The values in this table are calculated band gap, refractive index and effective electron mass for 6 crystals that contain titanium, obtained with r2SCAN+D3(BJ)-ATM as implemented in the unnamed code. The crystal structures were relaxed beforehand with r2SCAN. Mean atomic masses come from the formulas, not from the calculations.

| crystal | structure | mean atomic mass (u) | band gap (eV) | long-wavelength refractive index | electron mass (mₑ) |
|---|---|---|---|---|---|
| HfTiO4 | Pmc2_1 | 48.4 | 3.2 | 1.85 | 1.623 |
| ZrTi3O8 | Pm | 30.2 | 3.4 | 1.93 | 1.687 |
| Ti2SiGeO8 | C2 | 27.0 | 4.6 | 1.60 | 3.901 |
| HfTi3O8 | C222 | 37.5 | 2.7 | 2.33 | 0.733 |
| TiSiGeSnO8 | P1 | 32.9 | 4.0 | 1.63 | 0.919 |
| Ti2SiGeO8 | Immm | 27.0 | 1.6 | 2.29 | 0.755 |

Across the table, the effective electron mass tends to be smaller in crystals whose refractive index is higher. ZrTi3O8 and TiSiGeSnO8 go against this tendency. The refractive index of ZrTi3O8 is higher (1.93 against 1.63), yet its effective electron mass is larger: 1.687 mₑ against 0.919 mₑ. At 3.901 mₑ, the effective electron mass of Ti2SiGeO8 (C2) is the largest in the table. The smallest is that of HfTi3O8, at 0.733 mₑ.